# Crystals that contain tantalum: density of states near the Fermi level, density and formation energy

For 11 crystals that contain tantalum, the table gives the density of states near the Fermi level, density and formation energy that the unnamed code yields at the r2SCAN level.

```json
[
  {"crystal": "TaNb7 (I4/mmm)", "DOS within 0.2 eV of the Fermi level (states/eV per atom)": 1.445, "density (g/cm³)": 9.572, "formation energy (eV/atom)": -0.003},
  {"crystal": "Ta2W (I4/mmm)", "DOS within 0.2 eV of the Fermi level (states/eV per atom)": 0.881, "density (g/cm³)": 17.531, "formation energy (eV/atom)": -0.076},
  {"crystal": "Ta4Al3 (P6/mmm)", "DOS within 0.2 eV of the Fermi level (states/eV per atom)": 0.727, "density (g/cm³)": 11.536, "formation energy (eV/atom)": -0.255},
  {"crystal": "TaC (WC type)", "DOS within 0.2 eV of the Fermi level (states/eV per atom)": 0.783, "density (g/cm³)": 13.937, "formation energy (eV/atom)": -0.299},
  {"crystal": "TaW2Si6 (Fmmm)", "DOS within 0.2 eV of the Fermi level (states/eV per atom)": 0.245, "density (g/cm³)": 9.620, "formation energy (eV/atom)": -0.329},
  {"crystal": "TaCrC2 (P4/mmm)", "DOS within 0.2 eV of the Fermi level (states/eV per atom)": 0.211, "density (g/cm³)": 10.301, "formation energy (eV/atom)": -0.362},
  {"crystal": "TaNb2P3 (Immm)", "DOS within 0.2 eV of the Fermi level (states/eV per atom)": 0.619, "density (g/cm³)": 7.824, "formation energy (eV/atom)": -0.646},
  {"crystal": "ZrTaSi (P4/nmm)", "DOS within 0.2 eV of the Fermi level (states/eV per atom)": 0.405, "density (g/cm³)": 9.159, "formation energy (eV/atom)": -0.761},
  {"crystal": "Ta2CrWN2 (P4mm)", "DOS within 0.2 eV of the Fermi level (states/eV per atom)": 0.268, "density (g/cm³)": 14.803, "formation energy (eV/atom)": -0.832},
  {"crystal": "HfTa2Nb2N5 (I4/mmm)", "DOS within 0.2 eV of the Fermi level (states/eV per atom)": 0.314, "density (g/cm³)": 12.081, "formation energy (eV/atom)": -1.248},
  {"crystal": "ZrTa2N3 (P-62m)", "DOS within 0.2 eV of the Fermi level (states/eV per atom)": 0.232, "density (g/cm³)": 11.639, "formation energy (eV/atom)": -1.434}
]
```

Ta2W shows the highest density in the table (17.531 g/cm³), while TaNb2P3 shows the lowest (7.824 g/cm³). Across the table, the density gives no clear guide to the density of states near the Fermi level. The 3 crystals that contain tungsten have a mean density of 13.985 g/cm³, the others one of 10.756 g/cm³.